Computed volume per atom and longitudinal speed of sound for crystals that contain tantalum

This table contains the volume per atom and longitudinal speed of sound of 12 crystals that contain tantalum. All values were obtained from calculations with PET-MAD-S 1.6 in UPET 0.3.1.

| crystal | structure | volume per atom (Å³) | longitudinal speed of sound (km/s) |
|---|---|---|---|
| TaNbSi2 | R-3m | 16.726 | 5.4 |
| TaNb | P4/mmm | 18.188 | 3.4 |
| TiTa2CN2 | P-6m2 | 10.602 | 6.4 |
| TiTaMoSi6 | P2 | 13.725 | 7.4 |
| HfTa4C5 | C2/m | 11.327 | 5.6 |
| TaNb3As2N2 | Cm | 14.037 | 6.5 |
| TaNbTeC | Imm2 | 16.555 | 5.1 |
| SrTaNO2 | C2/m | 13.182 | 6.2 |
| TaNbMo3 | Cm | 16.598 | 4.9 |
| TaNbW2As8 | Cm | 17.714 | 4.8 |
| Ta4NbN5 | P-6m2 | 10.764 | 6.4 |
| ScTaInC | P3m1 | 16.700 | 4.7 |

The longitudinal speed of sound ranges from 3.4 km/s for TaNb to 7.4 km/s for TiTaMoSi6. The longitudinal speed of sound and the volume per atom tend to move in opposite directions: crystals with a higher longitudinal speed of sound mostly show a smaller volume per atom. The tendency does not hold for TaNb3As2N2 and HfTa4C5. The longitudinal speed of sound is 6.5 km/s for TaNb3As2N2 and 5.6 km/s for HfTa4C5, but the volume per atom of TaNb3As2N2, 14.037 Å³, is larger than the 11.327 Å³ of HfTa4C5. A further exception is found for TiTaMoSi6 and TiTa2CN2. Although TiTaMoSi6 has the higher longitudinal speed of sound (7.4 km/s against 6.4 km/s), its volume per atom of 13.725 Å³ is larger than that of TiTa2CN2, which is 10.602 Å³. Averaged over the 4 crystals that contain nitrogen, the longitudinal speed of sound is 6.4 km/s. For the others, the mean is 5.2 km/s.